Computed change in volume per atom and substitution energy for a set of point defects in crystals that contain tellurium

In this example we consider 9 point defects in crystals that contain tellurium. For each of them the change in volume per atom and substitution energy were calculated at the MACE-MPA-0 level using MACE, and the results are collected in the following table.

| crystal | crystal structure | defect | change in volume (%) | substitution energy (eV) |
|---|---|---|---|---|
| AlCuTe2 | R-3m | Pb-doped, cell of 28 atoms | 4.7 | −0.003 |
| GaIn2Te3 | P-3m1 | I-doped, cell of 24 atoms | 2.5 | −0.105 |
| Pb4TeSe2S | Pmmm | Br-doped, cell of 32 atoms | 1.8 | −0.331 |
| MnZn2Te3 | Imm2 | I-doped, cell of 36 atoms | 0.7 | −0.025 |
| AlGaTeS2 | Imm2 | I-doped, cell of 30 atoms | 0.6 | 0.448 |
| MgTe | Imm2 | As-doped, +0.5% biaxial strain in the (110) plane, cell of 32 atoms | 0.0 | 0.798 |
| ThSbTe | P4/nmm | Y-doped, cell of 24 atoms | −0.4 | −0.202 |
| GeSn2Te4 | P-1 | Al-doped, cell of 35 atoms | −0.9 | −0.305 |
| GeSb2Te4 | R-3m | P-doped, cell of 28 atoms | −2.2 | 1.003 |

The change in volume per atom ranges from −2.2 % for P-doped GeSb2Te4 to 4.7 % for Pb-doped AlCuTe2. We find no clear connection between change in volume per atom and substitution energy among these crystals. All defects in this section are neutral. Their energies are given for atoms exchanged with the pure elements.